## Calculated change in volume per atom and distance to the site's neighbours of zinc-doped crystals

The following table gathers calculated change in volume per atom and distance to the site's neighbours for 11 zinc-doped crystals. The calculations were performed in the unnamed plane-wave code at the r2SCAN level.

```
crystal    crystal structure                      defect  change in volume (%)  mean distance to neighbours (Å)
CoSi                   P2_13  Zn-doped, cell of 32 atoms                 1.745                           2.5630
Ca2Ga2O5                Ima2  Zn-doped, cell of 36 atoms                 0.470                           2.0568
SiGe             zinc blende  Zn-doped, cell of 54 atoms                 0.188                           2.4155
Ru                       fcc  Zn-doped, cell of 27 atoms                 0.145                           2.7238
Ge                  P4_32_12  Zn-doped, cell of 48 atoms                 0.137                           2.4995
AlGa7Pt4               P-43m  Zn-doped, cell of 48 atoms                -0.018                           2.6173
W                        bcc  Zn-doped, cell of 32 atoms                -0.339                           2.7632
GaInSbAs                Pmm2  Zn-doped, cell of 32 atoms                -0.468                           2.5636
Cu3Pt             Cu3Au type  Zn-doped, cell of 32 atoms                -0.554                           2.5793
Ga4CdBi4S                 Cm  Zn-doped, cell of 30 atoms                -0.636                           2.6841
Nb                       bcc  Zn-doped, cell of 32 atoms                -0.703                           2.8429
```

Of the crystals in the table, Zn-doped Nb has the largest distance to the site's neighbours, at 2.8429 Å, and Zn-doped Ca2Ga2O5 the smallest, at 2.0568 Å. There is a general tendency for the change in volume per atom to be smaller in those crystals whose distance to the site's neighbours is larger. Compare Zn-doped Ru with Zn-doped GaInSbAs. With 2.7238 Å against 2.5636 Å, Zn-doped Ru has a larger distance to the site's neighbours, yet its change in volume per atom of 0.145 % is larger than the -0.468 % of Zn-doped GaInSbAs.